# Values of band gap, volume per atom, effective hole mass and effective electron mass in crystals that contain indium

The band gap, volume per atom, effective hole mass and effective electron mass in this table rest on calculations with r2SCAN+D3(BJ)-ATM in the unnamed code and cover 8 crystals that contain indium.

<table>
<tr><th>crystal</th><th>structure</th><th>band gap (eV)</th><th>volume per atom (Å³)</th><th>hole mass (mₑ)</th><th>electron mass (mₑ)</th></tr>
<tr><td>GaIn5N6</td><td>P31m</td><td>0.32</td><td>14.700</td><td>0.134</td><td>0.040</td></tr>
<tr><td>In4SbP3</td><td>P-43m</td><td>0.38</td><td>27.628</td><td>0.101</td><td>0.044</td></tr>
<tr><td>AlGaIn2Sb3As</td><td>Cm</td><td>0.46</td><td>29.961</td><td>0.089</td><td>0.043</td></tr>
<tr><td>GaInTe2</td><td>P6_3mc</td><td>0.57</td><td>33.406</td><td>0.203</td><td>0.276</td></tr>
<tr><td>Sc4InN5</td><td>I4/mmm</td><td>0.60</td><td>11.560</td><td>0.389</td><td>0.280</td></tr>
<tr><td>Sc4InN5</td><td>I4/m</td><td>1.32</td><td>11.545</td><td>0.460</td><td>0.527</td></tr>
<tr><td>GaInS2</td><td>P-6m2</td><td>1.57</td><td>24.098</td><td>0.523</td><td>0.203</td></tr>
<tr><td>AlIn3P4</td><td>P-43m</td><td>1.76</td><td>24.053</td><td>0.265</td><td>0.149</td></tr>
</table>

- In most pairs of crystals, the one with the larger effective hole mass also has the larger band gap.
- One exception involves GaIn5N6 and AlGaIn2Sb3As. The effective hole mass of GaIn5N6 (0.134 mₑ) exceeds that of AlGaIn2Sb3As (0.089 mₑ), while its band gap (0.32 eV) is smaller than that of AlGaIn2Sb3As (0.46 eV).
- No crystal here exceeds AlIn3P4 in band gap (1.76 eV), and none falls below GaIn5N6 (0.32 eV).